# Lattice parameter a and band gap in crystals of space group P3m1 that contain arsenic

For 11 crystals of space group P3m1 that contain arsenic, the lattice parameter a and band gap given below were calculated with LDA, using Quantum ESPRESSO.

```
crystal     a (Å)  band gap (eV)
GaAlAs2     3.963           0.72
La2AsN      4.178           0.68
B6Sb5As     3.622           0.67
Ga2BAs3     3.766           0.17
AlGaInAs3   4.069           0.17
Ga3SbAs2    4.071           0.00
Ga2InAs3    4.067           0.00
Al2GaSbAs2  4.088           0.00
Ga5InSbAs5  4.054           0.00
GaIn2AsN2   3.626           0.00
B2AsN       2.967           0.00
```

Among the crystals listed, the lattice parameter a gives no clear indication of the band gap.